### Calculated electron affinity and minimum direct gap of films with (10-10) faces

Below, 11 films with (10-10) faces are listed together with their electron affinity and minimum direct gap. All values were obtained from calculations with HSE06@PBE in GPAW. Before the present calculations, all structures had been relaxed using PBEsol.

| crystal | crystal structure | film | electron affinity (eV) | minimum direct gap (eV) |
|---|---|---|---|---|
| ZnS(10-10) | P6_3mc | 4.4 Å | 3.833 | 1.83 |
| MgZnO2(10-10) | R-3m | 5.2 Å | 3.138 | 2.29 |
| CdHgS2(10-10) | P6_3mc | 10.8 Å | 4.714 | 1.49 |
| MgSe(10-10) | wurtzite | 18.3 Å | 3.327 | 3.53 |
| GaInS3(10-10) | R32 | 7.4 Å | 4.579 | 2.43 |
| AlP(10-10) | wurtzite | 13.4 Å | 3.672 | 2.70 |
| LuF3(10-10) | P-3m1 | 6.7 Å | 1.743 | 9.68 |
| GeC(10-10) | wurtzite | 8.4 Å, H-capped | 1.326 | 3.64 |
| CdTe(10-10) | wurtzite | 15.9 Å | 3.797 | 1.85 |
| GaSb(10-10) | wurtzite | 11.2 Å | 3.799 | 1.22 |
| InP(10-10) | wurtzite | 14.4 Å | 3.923 | 1.60 |

The minimum direct gap ranges from 1.22 eV for GaSb(10-10) to 9.68 eV for LuF3(10-10). Crystals with a larger electron affinity tend to have a smaller minimum direct gap. One departure is seen for GaInS3(10-10), whose electron affinity of 4.579 eV is larger than the 3.799 eV of GaSb(10-10), while its minimum direct gap of 2.43 eV is larger than the 1.22 eV of GaSb(10-10). A similar exception is presented by AlP(10-10) in comparison with MgZnO2(10-10). Although a larger electron affinity is computed for AlP(10-10) (3.672 eV, against 3.138 eV for MgZnO2(10-10)), a minimum direct gap of 2.70 eV is obtained, which is larger than the value of 2.29 eV for MgZnO2(10-10).